**Electron affinity and mean nearest-neighbour distance of films that contain antimony**

All electron affinity and mean nearest-neighbour distance values in the following table come from PBEsol calculations in VASP. The table covers 9 films that contain antimony.

| crystal | crystal structure | film | electron affinity (eV) | mean nearest-neighbour distance (Å) |
|---|---|---|---|---|
| LiSnSb(100) | Cmc2_1 | 6.4 Å | 3.7 | 2.86 |
| Al4Sb2AsP(010) | Cm | 4.1 Å | 3.8 | 2.42 |
| BiSbTe2S(010) | Cm | 8.4 Å | 4.2 | 2.70 |
| InBSb2(11-20) | P3m1 | 8.1 Å | 4.3 | 2.40 |
| Al2B2SbAs3(010) | Cm | 9.3 Å | 4.5 | 2.19 |
| Ga4InSb4P(010) | Cm | 6.4 Å | 4.7 | 2.55 |
| InAlSb2(110) | I-42d | 6.7 Å | 4.7 | 2.70 |
| AlIn2SbP2(100) | Imm2 | 6.3 Å | 4.8 | 2.51 |
| Al3Sb2P(100) | Imm2 | 6.3 Å | 5.1 | 2.46 |

No crystal in the table has an electron affinity above that of Al3Sb2P(100) (5.1 eV) or below that of LiSnSb(100) (3.7 eV). Among these crystals, knowing the mean nearest-neighbour distance tells me little about the electron affinity.